Below are maximum atomic spin moments of 15 crystals of three elements. They come from optB86b-vdW calculations run in VASP. The geometries used here were relaxed with PBEsol first. The formula of each crystal fixes its mean atomic mass. The calculations play no part in it.

```
crystal          structure  mean atomic mass (u)  max. spin moment of an atom (μB)
HfVO4               Pmc2_1                 48.90                             1.001
LiCuO2                R-3m                 25.62                             0.847
LaCrO3    cubic perovskite                 47.78                             2.633
Co8PdRu               P2/c                 67.90                             1.597
LaVO3     cubic perovskite                 47.57                             0.493
FeSiGe                Cmmm                 52.19                             1.047
FeCoO2                P3m1                 36.69                             3.607
MnFeRh2             P4/mmm                 79.15                             3.258
NaFeO2            P4_12_12                 27.71                             3.927
TiVO4               Pmc2_1                 27.13                             0.962
Cr3Pt2W3               R32                137.21                             0.821
RbFeF3    cubic perovskite                 39.66                             3.547
NbVO4                 Cmmm                 34.64                             1.328
NaRuO2                R-3m                 39.01                             0.895
NbVO4                P-4m2                 34.64                             1.691
```

- Knowing the mean atomic mass of a crystal here says little about its maximum atomic spin moment.
- The mean maximum atomic spin moment is 3.077 μB among the 5 crystals that contain iron. It is 1.227 μB among the others.
- A similar mean atomic mass does not mean a similar maximum atomic spin moment. RbFeF3 and NaRuO2 have 39.66 u and 39.01 u, but 3.547 μB and 0.895 μB.